Calculations with PW91 in GPAW 26.7.0 gave the lattice parameter c and volume per atom of 9 crystals of space group P4/mmm that contain nitrogen, which are listed in the table. The column of mean atomic mass was derived from the chemical formula alone and was not calculated.

```
crystal  mean atomic mass (u)  c (Å)  volume per atom (Å³)
Y2PN                       56   5.35                  18.9
GaInN2                     53   4.51                  11.5
InAlN2                     42   4.44                  11.0
ScInN2                     47   4.64                  12.2
YScN2                      40   4.71                  13.1
GaAlN2                     31   4.19                   9.2
ScGaN2                     36   4.44                  10.8
YAlN2                      36   4.58                  12.2
ScAlN2                     25   4.34                  10.1
```

- The lattice parameter c ranged from 4.19 Å for GaAlN2 to 5.35 Å for Y2PN.
- A larger lattice parameter c tended to go with a larger volume per atom in this table.
- The series ScAlN2 4.34 Å, ScGaN2 4.44 Å, ScInN2 4.64 Å differed in only one element, taken from successive rows of one group, and its lattice parameter c increased step by step.